# Crystals of space group F-43m that contain germanium: lattice parameter a, elastic constant C12 and maximum zone-centre phonon frequency without LO shift

Each row of the table is one of 10 crystals of space group F-43m that contain germanium. The columns give the lattice parameter a, elastic constant C12 and maximum zone-centre phonon frequency without LO shift. All entries were obtained with PET-OMAD-S in UPET.

| crystal | a (Å) | C12 (GPa) | max. phonon at Γ, no LO shift (cm⁻¹) |
|---|---|---|---|
| Ca2LiGe | 7.16 | 26.11 | 276.9 |
| Li2ZnGe | 6.07 | 41.00 | 373.5 |
| LiIn2Ge | 7.00 | 49.67 | 192.6 |
| Li2AgGe | 6.18 | 51.90 | 372.7 |
| Li2CuGe | 5.88 | 52.87 | 425.4 |
| LiCd2Ge | 6.73 | 57.80 | 233.9 |
| Li2AuGe | 6.14 | 64.15 | 385.0 |
| GeSn5N8 | 8.91 | 130.11 | 758.7 |
| Si7GeC8 | 8.77 | 131.08 | 821.1 |
| Hf5GeN8 | 8.88 | 160.65 | 809.4 |

Crystals with a higher elastic constant C12 mostly have a higher maximum zone-centre phonon frequency without LO shift as well. Compare LiCd2Ge with Li2ZnGe. LiCd2Ge has the higher elastic constant C12 of the two, 57.80 GPa against 41.00 GPa. Its maximum zone-centre phonon frequency without LO shift is still lower, 233.9 cm⁻¹ against 373.5 cm⁻¹. This pair is an exception.

The series Li2CuGe 425.4 cm⁻¹, Li2AgGe 372.7 cm⁻¹, Li2AuGe 385.0 cm⁻¹ follows one group of the periodic table downward. The maximum zone-centre phonon frequency without LO shift shows no steady trend along it. The 7 crystals that contain lithium have a mean maximum zone-centre phonon frequency without LO shift of 322.9 cm⁻¹. The others have a mean of 796.4 cm⁻¹.